# Transverse speed of sound and elastic constant C13 of crystals that contain magnesium

Each row of the table is one of 7 crystals that contain magnesium. The columns give the transverse speed of sound and elastic constant C13 from r2SCAN+D3(BJ) calculations. The unnamed code was used for all of them.

| crystal | transverse speed of sound (km/s) | C13 (GPa) |
|---|---|---|
| Mg4Hg2Te3Se3 (P3m1) | 1.6 | 32 |
| MgSnO3 (R-3) | 3.9 | 88 |
| Mg2HfSiO6 (R3) | 4.2 | 79 |
| MgGeN2 (P3m1) | 4.3 | 70 |
| MgGeO3 (R-3) | 4.7 | 90 |
| MgTiO3 (R-3) | 5.0 | 96 |
| Mg2TiSiO6 (R3) | 5.3 | 93 |

Of all crystals in the table, Mg2TiSiO6 has the highest transverse speed of sound, at 5.3 km/s. The lowest transverse speed of sound belongs to Mg4Hg2Te3Se3, at 1.6 km/s. A higher transverse speed of sound usually means a higher elastic constant C13 in this table. The link is a tendency, not an exact one. An exception appears with MgGeN2 and MgSnO3. Of the two, MgGeN2 has the higher transverse speed of sound: 4.3 km/s versus 3.9 km/s. Its elastic constant C13, however, is lower: 70 GPa versus 88 GPa.